I ran BLYP+D3(BJ) calculations in GPAW 26.7.0 for 7 crystals of two elements and collected their volume per atom and density in the table below. I derived the mean atomic mass from each formula. It is not an output of the calculations.

\begin{tabular}{lrrrr}
\hline
crystal & structure & mean atomic mass (u) & volume per atom (Å³) & density (g/cm³) \\
\hline
SiC & wurtzite & 20.0 & 10.3 & 3.23 \\
MgSi & P4/mmm & 26.2 & 16.3 & 2.67 \\
NiO & rock salt & 37.3 & 9.4 & 6.57 \\
ZrB2 & P6/mmm & 37.6 & 9.9 & 6.30 \\
SnO2 & rutile & 50.2 & 12.3 & 6.77 \\
GaP & zinc blende & 50.3 & 20.6 & 4.05 \\
MoSe2 & P6\_3/mmc & 84.6 & 19.7 & 7.14 \\
\hline
\end{tabular}

I find the highest density for MoSe2, 7.14 g/cm³, and the lowest density for MgSi, 2.67 g/cm³. I see a tendency for the mean atomic mass to follow the density: where the density is higher, the mean atomic mass is mostly higher too. One exception is NiO: its density is higher than that of GaP (6.57 g/cm³ against 4.05 g/cm³), yet its mean atomic mass is lower (37.3 u against 50.3 u). The volume per atom of GaP is 20.6 Å³, while that of NiO is 9.4 Å³. This is why GaP is less dense than NiO despite its heavier atoms.